## Calculated formation energy, volume per atom and density for crystals that contain scandium

The table lists the formation energy, volume per atom and density of 15 crystals that contain scandium. We calculate all values with PBEsol in VASP 6.6.1.

```
crystal      structure  formation energy (eV/atom)  volume per atom (Å³)  density (g/cm³)
ScCuSeS           Pmm2                      -1.055                21.871            4.167
LuScAl2O6       P4/mmm                      -3.098                 9.602            6.396
Sc2Ge2Te5        P-3m1                      -0.673                27.623            5.832
ErSc           WC type                       0.050                26.309            6.697
YSc3Sb4           R-3m                      -1.026                25.508            5.784
ScTaGe2O6         Pmm2                      -2.286                13.244            5.857
Y3Sc2AlN6           Cm                      -1.739                12.414            5.213
ScZr3HfAlN2       P3m1                      -1.096                16.808            6.818
Sc2Hf3BC4          R3m                      -0.636                12.667            8.970
LaY2ScO6            Cm                      -3.548                13.395            5.674
Y3Sc2InN6           Cm                      -1.572                12.984            5.920
Sc2AlFeO6           R3                      -2.865                10.347            4.313
ScTi6Mo          P-6m2                       0.096                16.997            5.228
ScAl2GaP4           Pm                      -0.573                21.516            2.822
YSc3Al3N7          R3m                      -1.632                10.391            4.598
```

The largest volume per atom we find is that of Sc2Ge2Te5, 27.623 Å³, and the smallest volume per atom is that of LuScAl2O6, 9.602 Å³. The volume per atom and the formation energy mostly rise together: a larger volume per atom usually comes with a higher formation energy. Compared with YSc3Al3N7, LaY2ScO6 goes against the trend. It has a larger volume per atom, 13.395 Å³ instead of 10.391 Å³, and still its formation energy of -3.548 eV/atom is lower than the -1.632 eV/atom of YSc3Al3N7. For the volume per atom, we find a mean of 11.647 Å³ among the 4 crystals that contain oxygen and a mean of 18.644 Å³ among the others.